Density, elastic constant C44 and elastic constant C12 of crystals that contain nitrogen

This table lists the density, elastic constant C44 and elastic constant C12 of 10 crystals that contain nitrogen, calculated with MACE-MPA-0 in MACE.

\begin{tabular}{lrrrr}
\hline
crystal & structure & density (g/cm³) & C44 (GPa) & C12 (GPa) \\
\hline
AlGa7P6N2 & R3m & 4.1 & 39.5 & 59 \\
Sc2AlN3 & I4/mmm & 4.1 & 164.4 & 62 \\
YSc2GaN4 & P4/mmm & 5.2 & 103.9 & 65 \\
AlGa3SbN3 & P3m1 & 5.4 & 11.4 & 77 \\
YSc2InN4 & R-3m & 5.7 & 94.2 & 111 \\
NbN & NiAs type & 8.2 & 182.5 & 186 \\
Nb2WCN2 & P3m1 & 10.6 & 91.2 & 252 \\
HfWN2 & P-6 & 14.1 & 85.1 & 266 \\
Ta2MoN3 & P3 & 12.4 & 78.0 & 272 \\
CrMo3N4 & P-3m1 & 8.5 & 189.6 & 280 \\
\hline
\end{tabular}

The 3 crystals that contain aluminium have a mean density of 4.5 g/cm³, compared with 9.2 g/cm³ for the others. A higher elastic constant C12 goes, for most of the crystals, with a higher density. CrMo3N4 and HfWN2 run against the tendency: with an elastic constant C12 of 280 GPa against 266 GPa, CrMo3N4 has the higher elastic constant C12, whereas its density, 8.5 g/cm³ against 14.1 g/cm³, is lower.